**Worked example: mean nearest-neighbour distance, layer spacing and band gap of sheets that contain sulfur**

The table below lists the calculated mean nearest-neighbour distance, layer spacing and band gap of 11 sheets that contain sulfur, obtained with LDA in GPAW.

| crystal | form | mean nearest-neighbour distance (Å) | layer spacing (Å) | band gap (eV) |
|---|---|---|---|---|
| Ga2SeS | parallel, S over Ga | 2.384 | 7.715 | 1.681 |
| GaInS2 | 2 layers | 2.412 | 7.750 | 1.482 |
| WS2 | turned 180°, S over a hollow | 2.384 | 6.192 | 1.464 |
| SnS2 | 3 layers | 2.552 | 5.720 | 1.170 |
| WSeS | parallel, S over a hollow | 2.427 | 6.267 | 1.007 |
| HfSeS | parallel, Se over S | 2.551 | 6.451 | 0.396 |
| TaS2 | parallel, S over S | 2.442 | 6.455 | 0.000 |
| NbS2 | turned 180°, S over Nb | 2.443 | 5.942 | 0.000 |
| Nb2CS2 | 3 layers | 2.306 | 8.431 | 0.000 |
| TaTeS | 5 layers | 2.547 | 6.393 | 0.000 |
| VS2 | 2 layers | 2.307 | 5.542 | 0.000 |

Similar band gap does not guarantee similar layer spacing, as GaInS2 (1.482 eV, 7.750 Å) and WS2 (1.464 eV, 6.192 Å) show. Within this table, band gap and layer spacing show no clear relation.